We calculated the Debye temperature and maximum zone-centre phonon frequency without LO shift of 15 crystals that contain indium with MACE-MPA-0+D3(BJ), using MACE 0.3.16. The values are collected below.

```
crystal            elastic Debye temperature (K)  max. phonon at Γ, no LO shift (cm⁻¹)
Ga2In2Bi3As (R3m)                         153.62                                   196
Al2In2Bi3P (Pmm2)                         159.66                                   375
In3SbAs2 (Pm)                             190.45                                   217
AlGa2In2Sb5 (R3m)                         210.86                                   292
GaIn4As5 (R3m)                            218.03                                   246
InAgPt3O8 (R3m)                           259.57                                   559
Al2InAs3 (C222)                           291.17                                   350
In2BP3 (Imm2)                             291.70                                   563
Ga5InAs5P (Cm)                            293.48                                   342
ScAl2InS6 (Cm)                            338.44                                   428
GaInCu2O4 (P-3m1)                         377.30                                   679
ScInO3 (R-3c)                             424.36                                   628
AlInCu2O4 (C2/m)                          433.33                                   675
Y2AlGaIn2N6 (Pm)                          480.33                                   559
YSc2In2N5 (R-3m)                          583.78                                   551
```

There is a general tendency for the maximum zone-centre phonon frequency without LO shift to be higher in crystals where the Debye temperature is higher. YSc2In2N5 goes against this tendency. Its Debye temperature is higher than that of GaInCu2O4 (583.78 K against 377.30 K), yet its maximum zone-centre phonon frequency without LO shift is lower (551 cm⁻¹ against 679 cm⁻¹). With a Debye temperature of 291.17 K for Al2InAs3 and 291.70 K for In2BP3, the two are close in Debye temperature, yet their maximum zone-centre phonon frequencies without LO shift differ clearly: 350 cm⁻¹ against 563 cm⁻¹. The mean Debye temperature is 448.86 K for the 3 crystals that contain scandium and 279.96 K for all others. At the two ends of the Debye temperature range are YSc2In2N5, with 583.78 K, and Ga2In2Bi3As, with 153.62 K.